Calculated formation energies of crystals of space group P-3m1

We calculate the formation energies of 14 crystals of space group P-3m1. We use PBEsol and run the calculations in GPAW 26.7.0. The table below shows the results. No calculation gives the mean atomic mass. We take it from the formula.

| crystal | mean atomic mass (u) | formation energy (eV/atom) |
|---|---|---|
| SrSnI2 | 115.0 | −0.8797 |
| CuPtSn2 | 124.0 | −0.3564 |
| TiAl5 | 30.5 | −0.0808 |
| LaAl2BiO6 | 49.8 | −2.5220 |
| Na6BiP | 47.2 | −0.3403 |
| Al2Ga | 41.2 | 0.0014 |
| LaIn2BiO6 | 67.4 | −1.9640 |
| Ag2AuI3 | 132.2 | −0.1759 |
| Ti2MoN3 | 39.0 | −1.3836 |
| Ti3Fe6Sn2C | 60.7 | −0.0323 |
| RbNa2 | 43.8 | 0.0488 |
| MnCo9Pt2 | 81.3 | 0.0276 |
| YCd2Si2 | 74.0 | −0.2288 |
| MoTe2O9 | 41.3 | −1.1791 |

At the top of the formation energy scale stands RbNa2, with 0.0488 eV/atom. At the bottom stands LaAl2BiO6, with −2.5220 eV/atom. The formation energy neither rises nor falls in any clear way with the mean atomic mass here. Al2Ga and MoTe2O9 match closely in mean atomic mass, at 41.2 u and 41.3 u. In formation energy they differ clearly, with 0.0014 eV/atom and −1.1791 eV/atom.